For 8 crystals that contain aluminium, the density and volume per atom given below were calculated with PBE+U using GPAW 26.7.0. Mean atomic masses in the table follow from the formulas and are not outputs of the calculations.

| crystal | structure | density (g/cm³) | volume per atom (Å³) | mean atomic mass (u) |
|---|---|---|---|---|
| AlGaHg2O4 | P-3m1 | 8.81 | 13.2 | 70 |
| AlAuO2 | R-3m | 9.14 | 11.6 | 64 |
| AlCuSe2 | R-3m | 4.54 | 22.7 | 62 |
| AlAgO2 | R-3m | 6.05 | 11.4 | 42 |
| AlInCu2O4 | P2/m | 5.64 | 12.3 | 42 |
| AlGaCu2O4 | P2/m | 5.43 | 11.0 | 36 |
| AlGaCu2O4 | P-3m1 | 5.44 | 11.0 | 36 |
| AlCuO2 | R-3m | 4.89 | 10.4 | 31 |

The mean atomic mass and the volume per atom tend to rise together in this table. One departure from the trend concerns AlGaHg2O4 and AlCuSe2. The mean atomic mass is 70 u for AlGaHg2O4 and 62 u for AlCuSe2, while the volume per atom is 13.2 Å³ and 22.7 Å³ respectively, so the volume per atom of AlGaHg2O4 is smaller. The volume per atom increases steadily down the group in the series AlCuO2 10.4 Å³, AlAgO2 11.4 Å³, AlAuO2 11.6 Å³.